What follows are 9 films that contain arsenic with their electron affinity and minimum direct gap. Every value comes from our own PBE calculations in VASP 6.6.1.

```
crystal               crystal structure                    film  electron affinity (eV)  minimum direct gap (eV)
GaAlAs2(100)                      P-4m2                   6.1 Å                     4.8                    0.746
Al2Ga3As5(100)                     Imm2                   6.1 Å                     4.8                    0.622
Ga2In2AsP3(11-20)                   R3m                   6.1 Å                     4.6                    0.722
Ga5In10As11N4(11-20)                  –  11 Å, N at the surface                     4.6                    0.163
Al3As2P(110)                          –  12 Å, P at the surface                     4.3                    1.550
AlInSbAs(11-20)                    P3m1                   6.6 Å                     4.3                    1.097
Al3Ga2As5(11-20)                    R3m                   8.1 Å                     4.1                    1.510
Al2Ga3As4P(11-20)                   R3m                   4.0 Å                     3.7                    1.882
Al2GaSbAs2(010)                      Cm                   4.2 Å                     3.6                    1.705
```

The minimum direct gap ranges from 0.163 eV for Ga5In10As11N4(11-20) up to 1.882 eV for Al2Ga3As4P(11-20). If you sort by electron affinity, you will see the minimum direct gap fall as the electron affinity rises for most of the crystals, though not for every one. An exception to watch for is GaAlAs2(100). Its electron affinity of 4.8 eV is above the 4.6 eV of Ga5In10As11N4(11-20), and still its minimum direct gap (0.746 eV) is larger than that of Ga5In10As11N4(11-20) (0.163 eV). If we take only the 3 crystals that contain indium, the minimum direct gap averages 0.661 eV. Over the remaining crystals it averages 1.336 eV.